# Lattice parameter a and formation energy across crystals of space group P6_3mc that contain phosphorus

Here we give the lattice parameter a and formation energy for 7 crystals of space group P6_3mc that contain phosphorus. These are calculated values, obtained with PBE in SIESTA 5.4.2.

| crystal | a (Å) | formation energy (eV/atom) |
|---|---|---|
| MgIn2SbP | 4.15 | -0.16 |
| NaCdP | 4.38 | -0.30 |
| NaSnP | 3.95 | -0.32 |
| NaHgP | 4.37 | -0.39 |
| CaIn2SbP | 4.31 | -0.49 |
| SrIn2SbP | 4.39 | -0.54 |
| BaIn2SbP | 4.48 | -0.56 |

In this set, a higher formation energy generally comes with a smaller lattice parameter a, although the relation is not strict. The rule does not hold for every pair. Although NaCdP has the higher formation energy (-0.30 eV/atom, compared with -0.49 eV/atom for CaIn2SbP), its lattice parameter a of 4.38 Å is larger than the 4.31 Å of CaIn2SbP. BaIn2SbP has the largest lattice parameter a in the set, at 4.48 Å, while the smallest lattice parameter a belongs to NaSnP, at 3.95 Å.